The density, formation energy and volume per atom of crystals of space group Pm that contain nitrogen

The following table lists 8 crystals of space group Pm that contain nitrogen together with their density, formation energy and volume per atom, values that were obtained from SevenNet-l3i5 calculations carried out in SevenNet 0.13.0. It should be kept in mind that the mean atomic mass is determined by the formula and is not an outcome of the calculations.

```
crystal    density (g/cm³)  mean atomic mass (u)  formation energy (eV/atom)  volume per atom (Å³)
Hf2CN               13.087                  95.7                     -1.4611                12.149
HfTiCr2N2            8.558                  59.7                     -0.7665                11.589
YSc6InN8             5.000                  36.6                     -1.6201                12.153
ScGa2BN4             4.772                  31.4                     -0.6880                10.929
YSc6AlN8             4.432                  31.1                     -1.7537                11.655
Si3Ge3N8             4.229                  29.6                     -0.5934                11.617
Si3GeC2N8            3.673                  20.9                     -0.2126                 9.461
Si3C3N8              3.274                  16.6                      0.0154                 8.418
```

- In most cases, a crystal whose formation energy is higher than that of another has the smaller volume per atom of the two, though some pairs depart from this pattern.
- Hf2CN runs against this tendency: its formation energy of -1.4611 eV/atom is higher than that of YSc6AlN8 (-1.7537 eV/atom), yet its volume per atom, 12.149 Å³, is larger than the 11.655 Å³ found for YSc6AlN8.
- The 3 crystals that contain silicon have a mean formation energy of -0.2635 eV/atom, while the remaining ones have a mean of -1.2579 eV/atom.